The calculations used PBE in VASP and cover 18 crystals of space group R3m. For each, the table gives the mean nearest-neighbour distance and formation energy.

| crystal | mean nearest-neighbour distance (Å) | formation energy (eV/atom) |
|---|---|---|
| Ga7Sb5As2 | 2.602 | -0.189 |
| Al8Bi4As3P | 2.536 | -0.143 |
| MgCr4S8 | 2.385 | -0.718 |
| AlInB2P4 | 2.126 | -0.048 |
| Ga2In3Sb4N | 2.556 | 0.068 |
| ZnCd3HgTe5 | 2.811 | -0.387 |
| In5BiSb4 | 2.882 | -0.091 |
| Li4GaIn3Se8 | 2.489 | -0.811 |
| Ga3InSb3P | 2.573 | -0.149 |
| AlMo4Se8 | 2.455 | -0.632 |
| GeSnPb2 | 2.834 | 0.215 |
| Hf3C2 | 2.250 | -0.815 |
| Sc2GaInN4 | 2.065 | -0.850 |
| InB4N5 | 1.644 | -0.451 |
| AlNiRhIr | 2.482 | -0.230 |
| MgSnO2 | 2.105 | -1.731 |
| AlInHgO4 | 2.022 | -1.618 |
| GaIn2BSb4 | 2.598 | 0.187 |

The formation energy is highest for GeSnPb2 and lowest for MgSnO2. Crystals with a larger mean nearest-neighbour distance tend to have a higher formation energy as well. ZnCd3HgTe5 and AlInB2P4 run against this tendency. ZnCd3HgTe5 has the larger mean nearest-neighbour distance of the two (2.811 Å against 2.126 Å), yet its formation energy is lower (-0.387 eV/atom against -0.048 eV/atom). A further exception is found for Hf3C2 relative to InB4N5. Its mean nearest-neighbour distance of 2.250 Å is larger than the value of 1.644 Å for InB4N5. Its formation energy, however, is lower, at -0.815 eV/atom compared with -0.451 eV/atom. Despite a similar mean nearest-neighbour distance, 2.126 Å for AlInB2P4 and 2.105 Å for MgSnO2, the two crystals differ clearly in formation energy: -0.048 eV/atom against -1.731 eV/atom.